### Computed values of Fermi velocity and density of states near the Fermi level for crystals of three elements

For 13 crystals of three elements, the Fermi velocity and density of states near the Fermi level were calculated with vdW-DF-cx, using SIESTA 5.4.2, and are given below. Before these calculations, all structures had been relaxed with PBEsol. Unlike the other columns, the mean atomic mass followed directly from the chemical formula.

```
crystal  structure  mean Fermi velocity (×10⁵ m/s)  mean atomic mass (u)  DOS within 0.2 eV of the Fermi level (states/eV per atom)
PdGeO2        R-3m                             2.5                    53                                                      0.620
Fe2CoNi       R-3m                             2.3                    57                                                      1.413
FeCo2Ni     P4/mmm                             3.1                    58                                                      0.968
FeCo2Pd     P4/mmm                             3.4                    70                                                      0.916
Co2CuAg         Cm                             2.9                    72                                                      0.912
CoNiRu        P3m1                             3.0                    73                                                      1.463
ZrHfSi2       Pmmm                             4.5                    81                                                      0.435
FeCo2Pt     P4/mmm                             3.1                    92                                                      1.045
GaAuMo2     P4/mmm                             4.1                   115                                                      0.631
GaAuRu2     P4/mmm                             3.3                   117                                                      1.227
LuGa2Pt     P4/mmm                             7.2                   127                                                      0.482
LuCd2Pt     P4/mmm                             6.4                   149                                                      0.486
LuIn2Pt     P4/mmm                             7.0                   150                                                      0.537
```

Where the mean atomic mass was higher, the Fermi velocity was usually higher too. The tendency did not hold for GaAuRu2 and ZrHfSi2. GaAuRu2 had a mean atomic mass of 117 u and a Fermi velocity of 3.3 ×10⁵ m/s, while ZrHfSi2 had 81 u and 4.5 ×10⁵ m/s, so the higher mean atomic mass came with the lower Fermi velocity. In the comparison of FeCo2Pt with FeCo2Pd, the tendency was broken as well. The mean atomic mass of FeCo2Pt was higher than that of FeCo2Pd (92 u against 70 u), but its Fermi velocity was lower (3.1 ×10⁵ m/s against 3.4 ×10⁵ m/s). The highest Fermi velocity in the table, 7.2 ×10⁵ m/s, was found for LuGa2Pt. The lowest, 2.3 ×10⁵ m/s, was found for Fe2CoNi. Splitting the table into the 3 crystals that contain lutetium and the rest gave mean Fermi velocities of 6.9 ×10⁵ m/s and 3.2 ×10⁵ m/s.